## Table: surface energy, mean nearest-neighbour distance and density of states near the Fermi level of films that contain titanium

Runs in GPAW 26.7.0 with PBEsol gave the surface energy, mean nearest-neighbour distance and density of states near the Fermi level of the 14 films that contain titanium listed in the table.

| crystal | crystal structure | film | surface energy (J/m²) | mean nearest-neighbour distance (Å) | DOS within 0.2 eV of the Fermi level (states/eV per atom) |
|---|---|---|---|---|---|
| TiPdSi2(110) | Pmc2_1 | 8.8 Å | 1.219 | 2.46 | 0.6 |
| MgTi(110) | CsCl type | 11.8 Å | 1.414 | 2.84 | 1.5 |
| ZrTiSi4(001) | C2/m | 21.7 Å | 1.668 | 2.51 | 0.2 |
| TiAl2(010) | Cmmm | 6.0 Å | 1.751 | 2.72 | 0.4 |
| TiNbGe2(100) | Cmmm | 3.6 Å | 2.018 | 2.59 | 1.4 |
| TiCuRu2(110) | P4/mmm | 8.7 Å | 2.138 | 2.52 | 1.1 |
| TiSi(010) | Pnma | 7.2 Å | 2.171 | 2.44 | 0.7 |
| Ti3Be2Ga(10-10) | P-3m1 | 7.3 Å | 2.208 | 2.45 | 1.2 |
| Ti2SiC(100) | Imm2 | 5.9 Å | 2.246 | 2.08 | 0.9 |
| TiMoSi2(010) | P2_1/m | 9.9 Å | 2.260 | 2.45 | 0.7 |
| HfTiSi2(010) | Pmc2_1 | 15.3 Å | 2.615 | 2.51 | 0.6 |
| TiCoSi(010) | Pnma | 7.3 Å | 2.882 | 2.32 | 0.9 |
| TiWC(11-20) | P3m1 | 4.5 Å | 3.515 | 2.03 | 0.8 |
| Hf4TiC5(100) | C2/m | 4.6 Å | 4.449 | 2.12 | 0.8 |

A larger mean nearest-neighbour distance tended to go with a lower surface energy in this table. One case ran the other way: TiNbGe2(100), with the larger mean nearest-neighbour distance (2.59 Å against 2.46 Å for TiPdSi2(110)), had a surface energy of 2.018 J/m², higher than the 1.219 J/m² of TiPdSi2(110). MgTi(110) came out with the largest mean nearest-neighbour distance (2.84 Å), while TiWC(11-20) had the smallest mean nearest-neighbour distance (2.03 Å).